# Computed volume per atom, density and minimum direct gap of crystals that contain cadmium

For 6 crystals that contain cadmium, the volume per atom, density and minimum direct gap were computed at the r2SCAN+D4 level with VASP 6.6.1. The values are given in the table.

```
crystal          volume per atom (Å³)  density (g/cm³)  minimum direct gap (eV)
ZnCdTe2 (P3m1)                 31.509             5.70                     1.26
Cd2HgSe3 (P3m1)                28.855             6.35                     0.30
KCdCO3F (P-6m2)                13.882             3.94                     2.67
CdH2O2 (P3m1)                  10.291             4.73                     2.38
MgCd2S3 (P3m1)                 24.241             3.94                     2.08
MgCdTe2 (P-4m2)                34.086             4.77                     2.04
```

The extremes of the minimum direct gap were 2.67 eV for KCdCO3F and 0.30 eV for Cd2HgSe3. A larger minimum direct gap was, as a rule, accompanied by a lower density. The comparison of CdH2O2 with MgCd2S3 ran counter to this: a minimum direct gap of 2.38 eV against 2.08 eV came with a density of 4.73 g/cm³ against 3.94 g/cm³, so the density of CdH2O2 was higher.